**A table of crystals of space group I-42m with their isotopically pure lattice thermal conductivity at 300 K and lattice parameter c**

We start from a table of 8 crystals of space group I-42m. The columns give the isotopically pure lattice thermal conductivity at 300 K and lattice parameter c, which were obtained from PBEsol calculations run in GPAW 26.7.0. The mean atomic mass listed here follows from the formula and does not depend on the calculations.

```
crystal    lattice thermal conductivity at 300 K, single isotopes (W/(m K))  c (Å)  mean atomic mass (u)
MgGa2Se4                                                               8.57  11.62                    69
Al4Sb2AsP                                                             29.34  11.74                    57
Al4SbAs3                                                              37.95  11.58                    57
MgAl2Se4                                                               9.68  11.72                    56
Al4As3P                                                               43.83  11.26                    45
Si7Sn                                                                 36.06  11.12                    39
Si7Ge                                                                 52.44  10.94                    34
Si7C                                                                  78.66  10.23                    26
```

In most rows, the isotopically pure lattice thermal conductivity at 300 K is lower when the lattice parameter c is larger. This is a tendency rather than a strict rule. A departure from this is found for Al4Sb2AsP and MgGa2Se4. Although the lattice parameter c of Al4Sb2AsP is larger (11.74 Å versus 11.62 Å), its isotopically pure lattice thermal conductivity at 300 K is higher (29.34 W/(m K) versus 8.57 W/(m K)). The highest isotopically pure lattice thermal conductivity at 300 K in the table belongs to Si7C (78.66 W/(m K)). The lowest belongs to MgGa2Se4 (8.57 W/(m K)).